### Outward shift of the neighbours and maximum shift of a host atom of point defects in crystals that contain nitrogen from calculation

The table below collects the calculated outward shift of the neighbours and maximum shift of a host atom of 9 point defects in crystals that contain nitrogen, obtained with PET-OMat-S in UPET.

\begin{tabular}{lrrrr}
\hline
crystal & crystal structure & defect & mean outward shift of neighbours (Å) & max. shift of a host atom (Å) \\
\hline
Y3Sc5N8 & Pmm2 & Sc-on-Y antisite (site 1 of 2), cell of 32 atoms & -0.06 & 0.06 \\
ScAlGa2N4 & P-42m & Al-on-Ga antisite, cell of 32 atoms & -0.06 & 0.06 \\
HfTi2N2O & I4mm & Ti-on-Hf antisite, cell of 30 atoms & -0.02 & 0.09 \\
GaAlN2 & R3m & N vacancy (next to 3 Al and 1 Ga), cell of 27 atoms & -0.01 & 0.13 \\
Y3ScAl4In4N12 & P3m1 & Y-on-In antisite (site 1 of 2), cell of 24 atoms & 0.03 & 0.10 \\
TiN & NiAs type & N vacancy, cell of 47 atoms & 0.06 & 0.10 \\
Ti4C3N & R-3m & N vacancy, cell of 31 atoms & 0.07 & 0.07 \\
HfTiCN & R3m & N vacancy, cell of 27 atoms & 0.08 & 0.11 \\
Sn3N4 & P6\_3/m & Sn vacancy, cell of 27 atoms & 0.14 & 0.70 \\
\hline
\end{tabular}

Broadly, the outward shift of the neighbours and the maximum shift of a host atom move in the same direction: the larger the one, the larger the other, with some exceptions. An exception appears with the N vacancy in Ti4C3N and the N vacancy in GaAlN2. Although the N vacancy in Ti4C3N has the larger outward shift of the neighbours (0.07 Å against -0.01 Å), its maximum shift of a host atom of 0.07 Å is smaller than the 0.13 Å of the N vacancy in GaAlN2.